## Calculated degree of spin polarisation near the Fermi level, net spin moment per atom and density of states near the Fermi level for crystals that contain cobalt

The degree of spin polarisation near the Fermi level, net spin moment per atom and density of states near the Fermi level of 11 crystals that contain cobalt were computed in VASP 6.6.1 at the LDA level and are listed here. Structures come from a prior relaxation with r2SCAN. No calculation enters the mean atomic mass, which the formula alone fixes.

```
crystal     structure  degree of spin polarisation (%)  net moment per atom (μB)  mean atomic mass (u)  DOS within 0.2 eV of the Fermi level (states/eV per atom)
CoNiSn2          Pmma                             31.2                     0.153                  88.8                                                        0.7
TaAlCo2       Heusler                              6.6                     0.362                  81.4                                                        0.9
Ti2FeCoSb2        R3m                             44.5                     0.150                  75.7                                                        1.1
Ti2MnCoSb2        R3m                             71.1                     0.327                  75.5                                                        0.9
NbCo4Mo          C2/m                             35.9                     0.375                  70.8                                                        1.5
FeCo2Pd        I4/mmm                             69.5                     1.578                  70.0                                                        1.1
Co4NiGe         P-6m2                             66.1                     0.820                  61.2                                                        1.5
FeCo3Ge          Cmcm                             56.5                     1.290                  61.1                                                        1.1
Co7Ni2          P-31m                             68.9                     1.359                  58.9                                                        1.1
In2CoF4        I4/mmm                             98.5                     0.429                  52.1                                                        0.7
AlCo2           P-3m1                             54.5                     0.628                  48.3                                                        1.3
```

Of all entries, FeCo2Pd reaches the largest net spin moment per atom (1.578 μB) and Ti2FeCoSb2 the smallest (0.150 μB). In most pairs, the crystal with the higher mean atomic mass has the smaller net spin moment per atom. The tendency fails for FeCo2Pd and In2CoF4. Although FeCo2Pd has the higher mean atomic mass, 70.0 u against 52.1 u, its net spin moment per atom of 1.578 μB is larger than the 0.429 μB of In2CoF4. NbCo4Mo and FeCo2Pd match closely in mean atomic mass (70.8 u, 70.0 u) yet not in net spin moment per atom (0.375 μB, 1.578 μB). Averaged over the 3 crystals that contain iron, the net spin moment per atom is 1.006 μB, against 0.557 μB for the rest.